The table lists 12 crystals of the WC type with their lattice parameter c, longitudinal speed of sound and formation energy. All values were calculated with PET-OMat-S in UPET 0.3.1.

```
crystal   c (Å)  longitudinal speed of sound (km/s)  formation energy (eV/atom)
TaC      2.8770                                 5.7                       -0.23
TaN      2.8898                                 6.5                       -1.20
NbN      2.8942                                 8.6                       -1.15
WP       3.2141                                 5.9                       -0.42
TaP      3.3449                                 5.7                       -0.92
TaAs     3.4860                                 5.0                       -0.51
WSi      3.5870                                 5.2                       -0.06
WGe      3.7798                                 4.8                        0.24
NiPd     4.2420                                 4.9                        0.08
FePd     4.3203                                 5.0                        0.00
CuRh     4.3295                                 5.1                        0.09
CuIr     4.3587                                 4.6                        0.11
```

WGe has the highest formation energy in the table, 0.24 eV/atom. TaN has the lowest, -1.20 eV/atom. As a tendency, the longitudinal speed of sound is lower in crystals whose formation energy is higher. WSi and TaAs break the tendency. With -0.06 eV/atom, WSi has a higher formation energy than TaAs, which has -0.51 eV/atom. Yet the longitudinal speed of sound of WSi, 5.2 km/s, is higher than that of TaAs, 5.0 km/s. The mean formation energy is -0.71 eV/atom for the 4 crystals that contain tantalum, and -0.14 eV/atom for the others. Consider the series TaN -1.20 eV/atom, TaP -0.92 eV/atom, TaAs -0.51 eV/atom. One element moves down its group, and the formation energy goes up each time.